# Point defects in crystals that contain titanium: change in volume per atom, density of states near the Fermi level and distance to the site's neighbours

The change in volume per atom, density of states near the Fermi level and distance to the site's neighbours of 8 point defects in crystals that contain titanium are given in the table. All of them were obtained from calculations with PBEsol in VASP 6.6.1.

| crystal | crystal structure | defect | change in volume (%) | DOS within 0.4 eV of the Fermi level (states/eV per atom) | mean distance to neighbours (Å) |
|---|---|---|---|---|---|
| HfTi4N5 | C2/m | S-doped, cell of 30 atoms | 3.7 | 0.4 | 2.35 |
| ZrTiCN | R3m | 25% Sn | 3.7 | 0.3 | 2.25 |
| Ti | hcp | 6.25% Hf | 1.9 | 1.2 | 2.92 |
| TiB | Pnma | 6.25% Hf | 1.5 | 0.5 | 2.42 |
| ZrTi2PdSi4 | Pm | 12.5% Ge | 1.2 | 0.5 | 2.65 |
| Ti3TaSi4 | Pmmm | Sc-doped, cell of 32 atoms | 1.1 | 0.6 | 2.81 |
| Zr2HfTi2N5 | R-3m | 6.67% C | 0.4 | 0.3 | 2.13 |
| TiTaAlC | P-3m1 | 25% Nb | 0.3 | 0.3 | 2.18 |

- On the whole, the distance to the site's neighbours goes up with the density of states near the Fermi level: where the density of states near the Fermi level is higher, the distance to the site's neighbours is mostly larger too.
- If you separate out the 3 crystals that contain nitrogen, their mean distance to the site's neighbours is 2.24 Å, compared with 2.60 Å for the rest.
- Of the crystals in the table, Ti with 6.25% Hf has the largest distance to the site's neighbours (2.92 Å) and Zr2HfTi2N5 with 6.67% C the smallest distance to the site's neighbours (2.13 Å).